Results for films that contain titanium: band gap and electron affinity

Below are 10 films that contain titanium with their band gap and electron affinity, each calculated with PBE using CP2K. The calculations use crystal structures relaxed beforehand with another method, PBEsol.

| crystal | crystal structure | film | band gap (eV) | electron affinity (eV) |
|---|---|---|---|---|
| CsRbTiF6(11-20) | P3m1 | 9.1 Å | 4.4 | 3.4 |
| ZrTiO4(100) | I-4m2 | 3.9 Å | 3.6 | 3.6 |
| MgTiO3(0001) | R-3 | 13.9 Å | 3.6 | 2.3 |
| Ti2GeO6(001) | C2 | 5.9 Å | 3.3 | 3.6 |
| SrTiO3(100) | I4/mcm | 5.5 Å | 3.2 | 2.3 |
| TiSnO4(100) | I-4m2 | 3.8 Å | 2.8 | 4.9 |
| TiO2(110) | I4_1/amd | 4.0 Å | 1.9 | 4.1 |
| TiSiO4(100) | Pmn2_1 | 7.0 Å | 1.6 | 4.4 |
| BaTiAg2Se4(010) | I222 | 7.5 Å | 1.3 | 4.3 |
| TiSiC2(10-10) | P6_3mc | 8.4 Å | 0.6 | 4.4 |

As a rule, the electron affinity is smaller where the band gap is larger, with some exceptions. One exception involves TiSnO4(100) and BaTiAg2Se4(010). The band gap of TiSnO4(100) (2.8 eV) exceeds that of BaTiAg2Se4(010) (1.3 eV), while its electron affinity (4.9 eV) is larger than that of BaTiAg2Se4(010) (4.3 eV). Likewise, ZrTiO4(100) has a larger band gap than SrTiO3(100) (3.6 eV against 3.2 eV) and still a larger electron affinity (3.6 eV against 2.3 eV).